For 12 crystals that contain mercury, the effective electron mass and mean nearest-neighbour distance were calculated with r2SCAN using the unnamed code, and the results are collected in the table below. The mean atomic mass is not a calculated result but follows directly from the chemical formula.

\begin{tabular}{lrrrr}
\hline
crystal & structure & electron mass (mₑ) & mean atomic mass (u) & mean nearest-neighbour distance (Å) \\
\hline
HgPb2SeS2 & P-3m1 & 0.2 & 126.3 & 2.909 \\
Mg2Cd2HgTe5 & R3m & 0.1 & 111.2 & 2.817 \\
Hg3PbSe4 & P-43m & 0.4 & 140.6 & 2.725 \\
HgTe & P3\_221 & 0.4 & 164.1 & 2.709 \\
MgCd2HgSe4 & I-42m & 0.1 & 95.7 & 2.607 \\
Zn2HgTe2Se & P3m1 & 0.1 & 110.9 & 2.583 \\
Zn2CdHgSe4 & R3m & 0.1 & 95.0 & 2.522 \\
Mg5HgSe2S4 & Cm & 0.3 & 50.7 & 2.483 \\
Zn3HgSe4 & Cm & 0.1 & 89.1 & 2.480 \\
Al4HgAs4Se & R3m & 0.1 & 68.7 & 2.456 \\
Zn2CdHgS4 & R3m & 0.1 & 71.5 & 2.403 \\
Cu2HgSiS4 & I-42m & 0.2 & 60.5 & 2.239 \\
\hline
\end{tabular}

On balance, a larger mean nearest-neighbour distance goes with a higher mean atomic mass in this set. An exception is Mg5HgSe2S4 compared with Zn2CdHgS4: although the mean nearest-neighbour distance of Mg5HgSe2S4 is larger (2.483 Å against 2.403 Å), its mean atomic mass is lower (50.7 u against 71.5 u). In the same way, although the mean nearest-neighbour distance of HgPb2SeS2 (2.909 Å) is larger than that of HgTe (2.709 Å), the mean atomic mass of HgPb2SeS2 (126.3 u) is lower than that of HgTe (164.1 u). In terms of mean nearest-neighbour distance, HgPb2SeS2 (2.909 Å) and Cu2HgSiS4 (2.239 Å) mark the two ends of the range.